### Computed change in volume per atom, density of states near the Fermi level and substitution energy of ruthenium-doped crystals

This table collects calculated change in volume per atom, density of states near the Fermi level and substitution energy for 7 ruthenium-doped crystals. The calculations used PBE and were carried out in VASP.

```
crystal  crystal structure                      defect  change in volume (%)  DOS within 0.4 eV of the Fermi level (states/eV per atom)  substitution energy (eV)
Pt                     fcc  Ru-doped, cell of 27 atoms                  -0.5                                                       1.56                       0.2
Co3Mo             P6_3/mmc  Ru-doped, cell of 24 atoms                   1.6                                                       0.94                       0.2
LuFe2          cubic Laves  Ru-doped, cell of 24 atoms                   1.1                                                       0.93                      -0.5
GaCo             CsCl type  Ru-doped, cell of 32 atoms                   1.0                                                       0.67                       1.4
AlMo3                Pm-3n  Ru-doped, cell of 32 atoms                   0.2                                                       0.62                       1.7
TiIrO4                Cmmm  Ru-doped, cell of 24 atoms                  -0.3                                                       0.43                      -0.6
MoN                 P6_3mc  Ru-doped, cell of 32 atoms                   0.0                                                       0.40                       1.9
```

The change in volume per atom and the density of states near the Fermi level show no clear relation in this table. The change in volume per atom ranges from -0.5 % for Ru-doped Pt to 1.6 % for Ru-doped Co3Mo.